The table lists the minimum optical phonon frequency and mean nearest-neighbour distance of 13 crystals that contain chromium, calculated with PET-OMat-S in UPET.

| crystal | min. optical phonon at Γ (cm⁻¹) | mean nearest-neighbour distance (Å) |
|---|---|---|
| ZrCrMoN3 (Imm2) | −265.2 | 1.9629 |
| Zr4Cr2C3N3 (P4mm) | −185.8 | 2.1363 |
| Li2CrGeS6 (R3) | −83.6 | 2.2813 |
| Ti4Cr2CN (P-3m1) | 45.0 | 2.2577 |
| Cr2TeSe (P-3m1) | 52.4 | 2.7583 |
| TiCrN2 (P4/mmm) | 82.7 | 2.0948 |
| CrCo2ReP2 (Pmn2_1) | 117.4 | 2.2313 |
| CrFe2 (Fmmm) | 142.7 | 2.4419 |
| Cr5Co (Cmmm) | 147.1 | 2.4462 |
| Nb3CrC2 (Cm) | 153.1 | 2.1017 |
| CrFe3O6 (R3) | 177.1 | 1.9901 |
| TiCrB (P-62m) | 182.6 | 2.2862 |
| CrFeO3 (R-3) | 184.6 | 1.9849 |

Cr2TeSe has the largest mean nearest-neighbour distance in the table, at 2.7583 Å, and ZrCrMoN3 the smallest, at 1.9629 Å. Knowing the minimum optical phonon frequency of a crystal in this set says little about its mean nearest-neighbour distance. A negative number among the tabulated phonon frequencies stands for an imaginary mode. Such a mode signals that this form of the structure is not stable.